# Point defects in crystals that contain tellurium, calculated change in volume per atom and distance to the site's neighbours

The change in volume per atom and distance to the site's neighbours given here for 8 point defects in crystals that contain tellurium come from SevenNet-0 calculations in SevenNet.

| crystal | crystal structure | defect | change in volume (%) | mean distance to neighbours (Å) |
|---|---|---|---|---|
| SrRuTeO6 | P312 | F-doped, cell of 27 atoms | 1.4 | 2.2740 |
| Cd3Hg4Te7 | R3m | 4.76% P | -1.5 | 2.5406 |
| Li2Te | antifluorite | 25% As | -7.6 | 2.6058 |
| Zn2TeSe | P-4m2 | Bi-doped, cell of 32 atoms | 0.4 | 2.6924 |
| Ga2Te5 | I4/m | 12.5% Zn | -0.1 | 2.7070 |
| Mo3Te4 | R-3 | I-doped, cell of 28 atoms | 1.0 | 2.7802 |
| In2SnTe | I-42d | Bi-doped, cell of 32 atoms | 0.8 | 2.9523 |
| PbTe | rock salt | Sb-doped, cell of 32 atoms | -0.3 | 3.2345 |

In this table, the change in volume per atom does not follow the distance to the site's neighbours in any clear way. The distance to the site's neighbours ranges from 2.2740 Å for F-doped SrRuTeO6 to 3.2345 Å for Sb-doped PbTe.